The table below lists the minimum optical phonon frequency and maximum zone-centre phonon frequency without LO shift of 14 crystals that contain scandium, all calculated with PET-OMat-S in UPET 0.3.1.

```json
[
  {"crystal": "YSc2GaN4", "structure": "I4/mmm", "min. optical phonon at Γ (cm⁻¹)": -166.1, "max. phonon at Γ, no LO shift (cm⁻¹)": 507.6},
  {"crystal": "ScB4As5", "structure": "R3m", "min. optical phonon at Γ (cm⁻¹)": -89.2, "max. phonon at Γ, no LO shift (cm⁻¹)": 679.8},
  {"crystal": "ScZrPt4", "structure": "F-43m", "min. optical phonon at Γ (cm⁻¹)": -59.7, "max. phonon at Γ, no LO shift (cm⁻¹)": 260.1},
  {"crystal": "Y4Sc3AlN8", "structure": "P2/m", "min. optical phonon at Γ (cm⁻¹)": -53.8, "max. phonon at Γ, no LO shift (cm⁻¹)": 608.5},
  {"crystal": "Sc3Ga2N5", "structure": "C2/m", "min. optical phonon at Γ (cm⁻¹)": -52.2, "max. phonon at Γ, no LO shift (cm⁻¹)": 602.5},
  {"crystal": "Sc2GeS4", "structure": "I-4m2", "min. optical phonon at Γ (cm⁻¹)": -31.8, "max. phonon at Γ, no LO shift (cm⁻¹)": 308.9},
  {"crystal": "Y2Sc3InAs6", "structure": "Cm", "min. optical phonon at Γ (cm⁻¹)": 48.9, "max. phonon at Γ, no LO shift (cm⁻¹)": 239.9},
  {"crystal": "Y2Sc6CN", "structure": "Fm-3m", "min. optical phonon at Γ (cm⁻¹)": 68.1, "max. phonon at Γ, no LO shift (cm⁻¹)": 290.7},
  {"crystal": "Sc5RuN6", "structure": "P-3m1", "min. optical phonon at Γ (cm⁻¹)": 98.0, "max. phonon at Γ, no LO shift (cm⁻¹)": 621.1},
  {"crystal": "ScAuO2", "structure": "R-3m", "min. optical phonon at Γ (cm⁻¹)": 100.9, "max. phonon at Γ, no LO shift (cm⁻¹)": 633.1},
  {"crystal": "ScZr2Al", "structure": "Heusler", "min. optical phonon at Γ (cm⁻¹)": 121.0, "max. phonon at Γ, no LO shift (cm⁻¹)": 240.8},
  {"crystal": "Sc2AlGaN4", "structure": "C2/m", "min. optical phonon at Γ (cm⁻¹)": 133.9, "max. phonon at Γ, no LO shift (cm⁻¹)": 641.3},
  {"crystal": "Sc2ZrN3", "structure": "P-3m1", "min. optical phonon at Γ (cm⁻¹)": 157.2, "max. phonon at Γ, no LO shift (cm⁻¹)": 557.3},
  {"crystal": "YSc2AlN4", "structure": "Cm", "min. optical phonon at Γ (cm⁻¹)": 166.7, "max. phonon at Γ, no LO shift (cm⁻¹)": 629.9}
]
```

The minimum optical phonon frequency spans a range from -166.1 cm⁻¹ for YSc2GaN4 to 166.7 cm⁻¹ for YSc2AlN4. In this table, the minimum optical phonon frequency and the maximum zone-centre phonon frequency without LO shift show no clear relation to each other. In phonon tables of this kind, a negative frequency should be read as an imaginary one, which tells us that the structure is not stable in this form.